For 7 crystals that contain strontium, we calculated the effective electron mass and band gap with PBE, running CP2K. Here is what came out. The crystal structures were relaxed beforehand with PBEsol. The mean atomic mass is given by the formula of each crystal and is not an output of the calculations.

| crystal | structure | mean atomic mass (u) | electron mass (mₑ) | band gap (eV) |
|---|---|---|---|---|
| SrWO4 | I4_1/a | 55.91 | 2.99 | 4.43 |
| Sr2ZrHfO6 | Pmma | 54.09 | 0.60 | 3.83 |
| BaSrZr2O6 | Imm2 | 50.34 | 0.66 | 3.60 |
| BaSrZr2O6 | Pmm2 | 50.34 | 0.56 | 3.24 |
| Sr2WO5 | C2/m | 54.88 | 0.78 | 2.84 |
| BaSrZrSnO6 | P4/mmm | 53.09 | 0.33 | 1.86 |
| SrSnO2 | P2_1/m | 59.58 | 0.97 | 1.76 |

On the whole, the mean atomic mass follows the effective electron mass upward, although some crystals may not fit the trend. Compare BaSrZr2O6 (Imm2) with BaSrZrSnO6. The effective electron mass is larger for BaSrZr2O6 (Imm2) (0.66 mₑ against 0.33 mₑ), but the mean atomic mass of BaSrZr2O6 (Imm2) is lower (50.34 u against 53.09 u). Averaged over the 4 crystals that contain zirconium, the effective electron mass is 0.54 mₑ. The other crystals average 1.58 mₑ.